Work function and density of states near the Fermi level of films with (100) faces

Each row of the table is one of 11 films with (100) faces, and the columns give the work function and density of states near the Fermi level. These numbers were not measured but calculated, with PBE in SIESTA 5.4.2. The atomic positions and cell shapes come from an earlier relaxation with PBEsol.

| crystal | crystal structure | film | work function (eV) | DOS within 0.2 eV of the Fermi level (states/eV per atom) |
|---|---|---|---|---|
| TiVO4(100) | I-4m2 | 7.5 Å | 4.6 | 0.354 |
| PdPtSi2(100) | Pmn2_1 | 5.3 Å | 4.6 | 0.391 |
| Ni2Cu5(100) | C2/m | 8.2 Å | 4.4 | 0.659 |
| CuAg2Sn(100) | Pmn2_1 | 9.2 Å | 4.4 | 0.247 |
| VReSi4(100) | C2/m | 19.1 Å | 4.4 | 0.361 |
| CoRu3(100) | Imm2 | 5.3 Å | 4.2 | 1.528 |
| Ti3MnB2C2(100) | – | 9 Å, Mn at the surface | 4.1 | 0.679 |
| WMo3N2(100) | Imm2 | 8.4 Å | 3.7 | 0.632 |
| FeCo(100) | Cmmm | 8.3 Å | 3.7 | 1.013 |
| ZrHfCu(100) | I4mm | 7.9 Å | 3.1 | 0.978 |
| ZrTi(100) | Pmmn | 10.7 Å | 2.6 | 1.264 |

As a rule, crystals with a larger work function have a lower density of states near the Fermi level, though the rule does not hold in every case. One exception is given by CoRu3(100) and ZrHfCu(100), with values of work function of 4.2 eV and 3.1 eV and values of density of states near the Fermi level of 1.528 states/eV per atom and 0.978 states/eV per atom. Here the crystal with the larger work function, CoRu3(100), has the higher density of states near the Fermi level. Likewise, PdPtSi2(100) and CuAg2Sn(100) do not fit the tendency. The work function of PdPtSi2(100) (4.6 eV) is larger than that of CuAg2Sn(100) (4.4 eV), while the density of states near the Fermi level of PdPtSi2(100) (0.391 states/eV per atom) is higher than the density of states near the Fermi level of CuAg2Sn(100) (0.247 states/eV per atom).